Calculations with MACE-MPA-0 in MACE 0.3.16 give the maximum zone-centre phonon frequency without LO shift, density and mean nearest-neighbour distance shown here. The set holds 6 crystals of space group I4/mmm that contain oxygen. Mean atomic mass needs no calculation. The formula alone gives it.

| crystal | max. phonon at Γ, no LO shift (cm⁻¹) | density (g/cm³) | mean atomic mass (u) | mean nearest-neighbour distance (Å) |
|---|---|---|---|---|
| Ba8P4H2O | 998.7 | 4.54 | 83 | 2.81 |
| InCd2PO2 | 417.9 | 6.27 | 67 | 2.33 |
| Na5In3O4 | 411.5 | 4.17 | 44 | 2.27 |
| InCd2AsO2 | 396.0 | 6.81 | 74 | 2.35 |
| InCd2SbO2 | 370.0 | 7.26 | 82 | 2.38 |
| BaCu2O2 | 353.9 | 6.85 | 59 | 2.37 |

Maximum zone-centre phonon frequency without LO shift and density tend to move in opposite directions. Where the maximum zone-centre phonon frequency without LO shift is higher, the density is mostly lower. Ba8P4H2O goes against this. Its maximum zone-centre phonon frequency without LO shift is higher than that of Na5In3O4, 998.7 cm⁻¹ against 411.5 cm⁻¹. Yet its density is higher: 4.54 g/cm³ against 4.17 g/cm³.